This entry gives the calculated surface energy and mean nearest-neighbour distance for 12 films that contain cadmium, obtained with SevenNet-l3i5 in SevenNet 0.13.0.

| crystal | crystal structure | film | surface energy (J/m²) | mean nearest-neighbour distance (Å) |
|---|---|---|---|---|
| ZnCdO2(100) | Pmn2_1 | 8.5 Å | 0.68 | 2.01 |
| CdO(11-20) | wurtzite | 5.4 Å | 0.74 | 2.15 |
| CdSb(010) | Pbca | 12.4 Å | 0.25 | 2.86 |
| ScInCdO4(11-20) | R3m | 5.2 Å | 0.97 | 2.07 |
| La2CdCu2(100) | Cmmm | 6.5 Å | 0.63 | 2.80 |
| MgCd3Se3S(11-20) | R3m | 6.4 Å | 0.37 | 2.56 |
| MgZn2CdO4(010) | Amm2 | 11.8 Å | 2.06 | 1.98 |
| CdHg4Te5(100) | I-4m2 | 9.4 Å | 0.09 | 2.81 |
| CdSnO3(001) | C2/m | 14.1 Å | 0.84 | 2.09 |
| CdTe(10-10) | P3_221 | 9.3 Å | 0.23 | 2.80 |
| EuCd2As2(0001) | P-3m1 | 7.3 Å | 0.39 | 2.79 |
| AlInCdO4(11-20) | R3m | 6.6 Å | 0.77 | 1.98 |

As a rule, the surface energy is lower where the mean nearest-neighbour distance is larger, with some exceptions. One exception involves ScInCdO4(11-20) and AlInCdO4(11-20). The mean nearest-neighbour distance of ScInCdO4(11-20) (2.07 Å) exceeds that of AlInCdO4(11-20) (1.98 Å), while its surface energy (0.97 J/m²) is higher than that of AlInCdO4(11-20) (0.77 J/m²). The mean nearest-neighbour distance hardly differs between ZnCdO2(100) and MgZn2CdO4(010), at 2.01 Å and 1.98 Å, while the surface energy differs clearly, at 0.68 J/m² and 2.06 J/m².